# Calculated formation energy and lattice parameter a for crystals of space group P4/nmm that contain antimony

This table holds calculated formation energy and lattice parameter a for 10 crystals of space group P4/nmm that contain antimony. The calculations used PBE and were run in VASP. The mean atomic mass is fixed by the formula of each crystal, so it is not an output of the calculations.

\begin{tabular}{lrrr}
\hline
crystal & mean atomic mass (u) & formation energy (eV/atom) & a (Å) \\
\hline
LaAgPbSb & 143.9 & -0.50 & 4.67 \\
LaBeSbO & 71.4 & -1.68 & 4.12 \\
HoNi2Sb2 & 105.2 & -0.54 & 4.39 \\
DyNiCuSb2 & 105.7 & -0.46 & 4.35 \\
SmNi2Sb2 & 102.3 & -0.61 & 4.45 \\
LaPd2Sb2 & 119.1 & -0.88 & 4.71 \\
HoCoNiSb2 & 105.2 & -0.47 & 4.35 \\
BaCdSbF & 97.6 & -1.82 & 4.64 \\
Cu2Sb & 83.0 & 0.01 & 4.04 \\
LaGaPd2Sb & 108.6 & -0.90 & 4.53 \\
\hline
\end{tabular}

The largest lattice parameter a in the table belongs to LaPd2Sb2 (4.71 Å), the smallest to Cu2Sb (4.04 Å). Crystals with a larger lattice parameter a mostly have a higher mean atomic mass as well. Against this trend, BaCdSbF has a mean atomic mass of 97.6 u, which is lower than the 105.7 u of DyNiCuSb2, although its lattice parameter a of 4.64 Å is larger than the 4.35 Å of DyNiCuSb2.